Below you will find 10 films with (001) faces that contain oxygen, together with their electron affinity, band gap and mean nearest-neighbour distance. These numbers were calculated using VASP and r2SCAN.

\begin{tabular}{lrrrrr}
\hline
crystal & crystal structure & film & electron affinity (eV) & band gap (eV) & mean nearest-neighbour distance (Å) \\
\hline
BiPO4(001) & Cmcm & 3.6 Å & 3.83 & 3.6 & 1.648 \\
Al4GeO8(001) & C2/m & 15.1 Å & 4.09 & 2.8 & 1.783 \\
YAsO4(001) & I4\_1/a & 11.1 Å & 3.15 & 4.5 & 1.804 \\
ZrGeO4(001) & I4\_1/a & 10.5 Å & 3.39 & 4.4 & 1.832 \\
TiGeO4(001) & P2\_1/c & 7.4 Å & 4.64 & 2.3 & 1.843 \\
ScNbO4(001) & P2/c & 10.1 Å & 3.54 & 3.5 & 1.921 \\
TaNO(001) & C2/m & 19.2 Å & 4.20 & 2.1 & 1.939 \\
LaNbO4(001) & I4\_1/a & 8.8 Å & 2.73 & 4.4 & 1.955 \\
SnO2(001) & Fd-3m & 6.7 Å & 4.88 & 1.6 & 2.064 \\
BaO(001) & rock salt & 11.0 Å & 0.69 & 2.5 & 2.582 \\
\hline
\end{tabular}

The electron affinity and the band gap tend to move in opposite directions in this table, although not without exception. Compare BiPO4(001) with BaO(001). Although BiPO4(001) has the larger electron affinity of the two (3.83 eV and 0.69 eV), its band gap of 3.6 eV is larger than the 2.5 eV of BaO(001). The largest electron affinity in this table is that of SnO2(001), 4.88 eV, while the smallest is that of BaO(001), 0.69 eV.